## Results: mean nearest-neighbour distance and density of crystals of two elements

This section reports the mean nearest-neighbour distance and density of 15 crystals of two elements. The values were calculated with CP2K 2026.2, using PBE+D3. The column of mean atomic mass is given for reference and follows from the formula alone.

```
crystal    structure  mean nearest-neighbour distance (Å)  mean atomic mass (u)  density (g/cm³)
NaBi2    cubic Laves                                 3.51                146.98             7.06
SnBi4         I4/mmm                                 3.41                190.93            10.20
CsCl     zinc blende                                 3.38                 84.18             2.34
KCl        rock salt                                 3.19                 37.27             1.90
Ba3N        P6_3/mcm                                 2.76                106.50             3.95
CaGa2         P6/mmm                                 2.75                 59.84             4.47
Sb2Se3          Pnnm                                 2.71                 96.09             5.81
HgSe        wurtzite                                 2.68                139.78             7.82
BaSi6           Cmcm                                 2.51                 43.69             3.69
LiCl     zinc blende                                 2.35                 21.20             1.76
AgF2            Pbca                                 2.12                 48.62             5.73
AlN        rock salt                                 2.02                 20.49             4.11
SiC        rock salt                                 2.02                 20.05             4.05
ZnO           P6_3mc                                 2.00                 40.69             5.49
TeO2        P4_32_12                                 1.99                 53.20             5.84
```

A broad positive relation between mean nearest-neighbour distance and mean atomic mass is observed: a larger mean nearest-neighbour distance mostly goes with a higher mean atomic mass. Compare LiCl and TeO2: the mean nearest-neighbour distance is larger for LiCl (2.35 Å against 1.99 Å), whereas the mean atomic mass of LiCl is lower (21.20 u against 53.20 u). This does not follow the tendency. A further exception is found for KCl and HgSe: KCl has the larger mean nearest-neighbour distance (3.19 Å against 2.68 Å), yet its mean atomic mass is lower than that of HgSe (37.27 u against 139.78 u).